Band gaps of crystals that contain antimony

The table lists the band gaps of 9 crystals that contain antimony, calculated with LAK in VASP. Structural relaxation was carried out earlier with a separate method, PBEsol. The mean atomic mass in the table is not a result of the calculations. It follows directly from the chemical formula.

| crystal | structure | mean atomic mass (u) | band gap (eV) |
|---|---|---|---|
| AlIn2SbN2 | P3m1 | 68 | 0.0 |
| InAlSb2 | P-6m2 | 96 | 0.0 |
| Al2SbAs | P-4m2 | 63 | 1.4 |
| AlGaIn2SbAs3 | Pmm2 | 84 | 1.0 |
| Al6SbAsP4 | Cm | 40 | 1.8 |
| Al2SbAs | Ima2 | 63 | 1.2 |
| GaInSbN | P3m1 | 80 | 0.0 |
| Ga2In3Sb4As | Imm2 | 105 | 0.2 |
| Ga5InSb5N | Pmm2 | 91 | 0.0 |

On the whole, the mean atomic mass and the band gap move in opposite directions, with a higher mean atomic mass mostly matching a smaller band gap. The tendency does not hold for Ga2In3Sb4As and AlIn2SbN2. Although Ga2In3Sb4As has a higher mean atomic mass, 105 u compared with 68 u, its band gap of 0.2 eV is larger than the 0.0 eV of AlIn2SbN2.